Calculated maximum shift of a host atom, outward shift of the neighbours and defect formation energy of point defects in crystals that contain antimony

For 17 point defects in crystals that contain antimony, the maximum shift of a host atom, outward shift of the neighbours and defect formation energy come from calculations with PBEsol in VASP. The table collects them.

```
crystal     crystal structure                                                        defect  max. shift of a host atom (Å)  mean outward shift of neighbours (Å)  defect formation energy (eV)
AlGaSbAs                  R3m                           Al-on-Ga antisite, cell of 28 atoms                           0.01                                 0.002                        -0.172
Pb5Sb                     R32                           Pb-on-Sb antisite, cell of 24 atoms                           0.04                                 0.029                        -0.007
GaIn4SbAs4                R3m             As-on-In antisite (site 2 of 4), cell of 30 atoms                           0.05                                -0.027                         1.643
Ag12Sn3Sb                Pmm2                    Ag vacancy (site 5 of 8), cell of 31 atoms                           0.09                                -0.034                         0.446
LaAgSb2                P4/nmm                                  Ag vacancy, cell of 31 atoms                           0.11                                -0.031                         0.943
Mg14AgSb                P-6m2  Sb-on-Mg antisite (next to 2 Ag and 10 Mg), cell of 32 atoms                           0.12                                 0.002                        -0.442
In2SbAs                   R3m             As-on-Sb antisite (site 2 of 2), cell of 32 atoms                           0.13                                -0.121                        -0.251
SbAs                      R3m                                  As vacancy, cell of 31 atoms                           0.19                                -0.189                         1.438
In4SbP3                  Amm2                            P-on-Sb antisite, cell of 32 atoms                           0.21                                -0.188                        -0.587
Ga3Sb2As                I-4m2            Sb-on-Ga antisite (next to 4 Sb), cell of 30 atoms                           0.26                                 0.261                         1.868
Ga3InSb4                P-43m                           Sb-on-Ga antisite, cell of 32 atoms                           0.26                                 0.259                         1.575
GaAlSb2                  P3m1             Sb-on-Ga antisite (site 2 of 3), cell of 36 atoms                           0.28                                 0.269                         1.541
BiSb3Te6                   Cm                    Sb vacancy (site 2 of 3), cell of 29 atoms                           0.39                                -0.045                         1.159
Al2GaInSb4                 Pm                           Sb-on-Ga antisite, cell of 32 atoms                           0.45                                 0.266                         1.505
GaInSbAs                 Pmm2                                  Ga vacancy, cell of 31 atoms                           0.52                                -0.347                         2.244
AlInSbP                  Pmm2                                  Al vacancy, cell of 31 atoms                           0.57                                -0.307                         2.655
Sr2SbCl                  P3m1                    Sr vacancy (6-fold site), cell of 35 atoms                           0.87                                 0.421                         4.000
```

As a tendency, the defect formation energy is higher in crystals whose maximum shift of a host atom is larger. An exception to the trend: the P-on-Sb antisite in In4SbP3 has a larger maximum shift of a host atom than the As-on-In antisite in GaIn4SbAs4 (0.21 Å against 0.05 Å), but a lower defect formation energy (-0.587 eV against 1.643 eV). The highest defect formation energy belongs to the Sr vacancy in Sr2SbCl, at 4.000 eV. The lowest belongs to the P-on-Sb antisite in In4SbP3, at -0.587 eV.